**Calculated elastic constant C33, elastic constant C13 and volume per atom of crystals of space group R-3m**

Using r2SCAN in the unnamed plane-wave code, elastic constant C33, elastic constant C13 and volume per atom were calculated for 10 crystals of space group R-3m, and the table gives the results.

| crystal | C33 (GPa) | C13 (GPa) | volume per atom (Å³) |
|---|---|---|---|
| KInSe2 | 67.3 | 23 | 27.4 |
| ZrSn3S8 | 86.8 | 19 | 23.8 |
| Lu2C | 141.1 | 24 | 20.6 |
| Y2ScInN4 | 352.7 | 90 | 13.3 |
| SiSn | 129.0 | 36 | 27.1 |
| SiSn4 | 99.6 | 25 | 32.1 |
| Ga3AlN4 | 594.3 | 82 | 9.1 |
| AlCu | 288.1 | 67 | 13.3 |
| AlGaAu2O4 | 490.3 | 108 | 11.6 |
| AuPt | 275.7 | 163 | 16.3 |

The volume per atom and the elastic constant C33 tend to move in opposite directions: a crystal whose volume per atom is larger usually has a lower elastic constant C33. SiSn runs against this: its volume per atom is larger than that of ZrSn3S8 (27.1 Å³ against 23.8 Å³), yet its elastic constant C33, 129.0 GPa, is higher than the 86.8 GPa of ZrSn3S8.